Calculations with GPAW at the LDA level supply the band gap and effective hole mass of the 7 crystals of four elements assembled in the table. Structural relaxation preceded the calculations and was performed with PBE+D3(BJ). Mean atomic masses are included for reference and follow from the formulas rather than from any calculation.

\begin{tabular}{lrrrr}
\hline
crystal & structure & mean atomic mass (u) & band gap (eV) & hole mass (mₑ) \\
\hline
ScSbTe2Se & Cm & 100 & 0.440 & 0.5 \\
HfSn3Se6S2 & P3m1 & 89 & 0.435 & 1.3 \\
SbAsS2I2 & P2\_1/m & 86 & 0.828 & 0.5 \\
Sc2Sb2Te3S3 & Cm & 81 & 0.550 & 0.4 \\
LuAgH2F2 & R3m & 54 & 1.729 & 0.5 \\
LuCuH2F2 & R3m & 46 & 1.187 & 0.8 \\
AgPH2O2 & C2/m & 29 & 1.897 & 1.2 \\
\hline
\end{tabular}

The largest effective hole mass in the set belongs to HfSn3Se6S2 (1.3 mₑ), and the smallest to Sc2Sb2Te3S3 (0.4 mₑ). Within this table, the effective hole mass and the mean atomic mass show no clear relation to each other. Those 3 crystals in the table that contain antimony show a mean effective hole mass of 0.5 mₑ, the rest one of 0.9 mₑ. Band gaps obtained with LDA generally fall below the measured values. It should be kept in mind that such calculations cannot establish whether every one of these crystals can actually be made, and some are known only on paper.